### Calculated shear modulus, lattice parameter a and Debye temperature of crystals of space group I2_12_12_1

The table below lists the shear modulus, lattice parameter a and Debye temperature of 12 crystals of space group I2_12_12_1, as calculated with PET-OMat-S in UPET.

\begin{tabular}{lrrr}
\hline
crystal & shear modulus (GPa) & a (Å) & elastic Debye temperature (K) \\
\hline
SiC & 110 & 4.401 & 899.50 \\
ZnAlPdPt5 & 61 & 5.549 & 262.78 \\
GaBSbP & 53 & 5.318 & 398.45 \\
SiGe & 52 & 5.599 & 435.64 \\
MgSnAsP & 25 & 6.002 & 285.10 \\
MgSiSbAs & 22 & 6.140 & 268.39 \\
MgSnSbP & 20 & 6.127 & 238.20 \\
MgZnC2N4 & 19 & 5.496 & 379.58 \\
MgPbAsP & 18 & 6.039 & 208.97 \\
MgSnBiP & 17 & 6.040 & 192.47 \\
AlAgTeS & 16 & 5.943 & 205.85 \\
Al3AgAsPTe2 & 14 & 5.835 & 204.76 \\
\hline
\end{tabular}

The data indicate that Debye temperature and shear modulus tend to increase together. A higher Debye temperature is mostly accompanied by a higher shear modulus. This does not hold for MgZnC2N4 and ZnAlPdPt5. The Debye temperature is 379.58 K for MgZnC2N4 and 262.78 K for ZnAlPdPt5, whereas the shear modulus is 19 GPa for MgZnC2N4 and 61 GPa for ZnAlPdPt5, so that the shear modulus of MgZnC2N4 is lower.